Films with (110) faces compared by mean nearest-neighbour distance and surface energy

We start from 11 films with (110) faces. For each of them the table gives the mean nearest-neighbour distance and surface energy, calculated at the MACE-MPA-0 level with MACE 0.3.16.

| crystal | crystal structure | film | mean nearest-neighbour distance (Å) | surface energy (J/m²) |
|---|---|---|---|---|
| TiFe(110) | CsCl type | 10.3 Å | 2.51 | 2.40 |
| HfOs(110) | CsCl type | 6.8 Å | 2.76 | 2.35 |
| AlCo(110) | CsCl type | 8.0 Å | 2.43 | 2.10 |
| CrFeB8(110) | P2/m | 5.0 Å | 1.75 | 1.97 |
| MnAlNiSi(110) | F-43m | 8.0 Å | 2.42 | 1.27 |
| LaO(110) | rock salt | 7.2 Å | 2.39 | 1.17 |
| CdO(110) | rock salt | 6.7 Å | 2.29 | 1.08 |
| ZnAu(110) | CsCl type | 9.0 Å | 2.75 | 0.63 |
| AlCuSe2(110) | I-42d | 5.9 Å | 2.37 | 0.34 |
| ZnPb(110) | CsCl type | 15.5 Å | 3.12 | 0.30 |
| GaCuTe2(110) | I-42d | 4.2 Å | 2.55 | 0.27 |

Knowing the surface energy of a crystal here tells us little about its mean nearest-neighbour distance. The mean nearest-neighbour distance is largest for ZnPb(110), at 3.12 Å, and smallest for CrFeB8(110), at 1.75 Å.